## Films that contain selenium: surface energy, electron affinity, mean nearest-neighbour distance and band gap

This table contains 13 films that contain selenium and their surface energy, electron affinity, mean nearest-neighbour distance and band gap, each calculated with PBEsol in the unnamed plane-wave code.

```
crystal,crystal structure,film,surface energy (J/m²),electron affinity (eV),mean nearest-neighbour distance (Å),band gap (eV)
Ge4Sn2Te3Se3(010),Cm,18.8 Å,0.328,4.182,2.7049,0.308
Sc2GeTe3Se(010),Imm2,5.8 Å,0.289,4.268,2.6933,0.412
Na3SbSe4(001),I-43m,18.5 Å,0.245,4.591,2.6939,1.032
Hg2SeS(11-20),P3m1,6.4 Å,0.217,4.569,2.5243,1.037
SrAgBiSe3(010),P2_1/m,8.4 Å,0.521,3.844,2.7096,1.339
Lu2Se3(010),Immm,11.0 Å,0.440,4.212,2.7029,1.379
ZnHgTeSe(11-20),P3m1,6.4 Å,0.142,3.908,2.5196,1.518
Zn2CdSe2S(11-20),P3m1,10.1 Å,0.412,4.094,2.3776,1.669
Zn2Cd2SeS3(11-20),R3m,6.0 Å,0.446,3.965,2.3624,1.868
MgCd5SeS5(10-10),P31m,6.2 Å,0.422,3.942,2.4603,2.168
SrAlGaSe4(101),P4/nbm,4.8 Å,0.317,3.274,2.4834,2.287
Zn2SeS(11-20),P3m1,3.9 Å,0.344,3.187,2.2714,2.955
Mg5Se2S3(010),Cm,4.1 Å,0.494,3.288,2.3883,3.323
```

The largest electron affinity in the table belongs to Na3SbSe4(001), at 4.591 eV. The smallest electron affinity belongs to Zn2SeS(11-20), at 3.187 eV. The band gap is mostly smaller where the electron affinity is larger, though not in every case. Hg2SeS(11-20) and Ge4Sn2Te3Se3(010) run against this tendency: Hg2SeS(11-20) has the larger electron affinity (4.569 eV against 4.182 eV), yet its band gap is larger (1.037 eV against 0.308 eV).